Below are the surface energy, band gap and mean nearest-neighbour distance of 11 films that contain potassium, all calculated in the unnamed code at the r2SCAN level.

| crystal | crystal structure | film | surface energy (J/m²) | band gap (eV) | mean nearest-neighbour distance (Å) |
|---|---|---|---|---|---|
| KCSN(010) | Pbcm | 9.9 Å | 0.21 | 4.727 | 1.7058 |
| K2SiF6(110) | Fm-3m | 5.7 Å | 0.22 | 7.906 | 1.9150 |
| K2TiF6(10-10) | P-3m1 | 14.8 Å | 0.25 | 5.427 | 2.0654 |
| K2Na3Cl5(100) | I4/mmm | 8.4 Å | 0.27 | 5.073 | 2.8243 |
| KHg2(100) | Imma | 10.2 Å | 0.31 | 0.000 | 3.2344 |
| K4ZnP2(11-20) | R-3m | 11.3 Å | 0.34 | 0.904 | 2.7656 |
| Cs3K2AgSb2(10-10) | R-3m | 8.9 Å | 0.37 | 0.000 | 3.2396 |
| KHgAs(11-20) | P6_3/mmc | 4.5 Å | 0.38 | 1.391 | 2.7493 |
| K2PtC2(11-20) | P-3m1 | 10.4 Å | 0.40 | 0.770 | 2.0302 |
| KYS2(11-20) | R-3m | 4.1 Å | 0.59 | 3.550 | 2.7341 |
| K2NaAlF6(110) | Fm-3m | 8.6 Å | 0.60 | 6.318 | 2.0191 |

In most pairs of crystals, the one with the larger band gap has the smaller mean nearest-neighbour distance. K2Na3Cl5(100) goes against this: its band gap is larger than that of K2PtC2(11-20) (5.073 eV against 0.770 eV), yet its mean nearest-neighbour distance is larger (2.8243 Å against 2.0302 Å). The 3 crystals that contain fluorine have a mean band gap of 6.550 eV, the others one of 2.052 eV.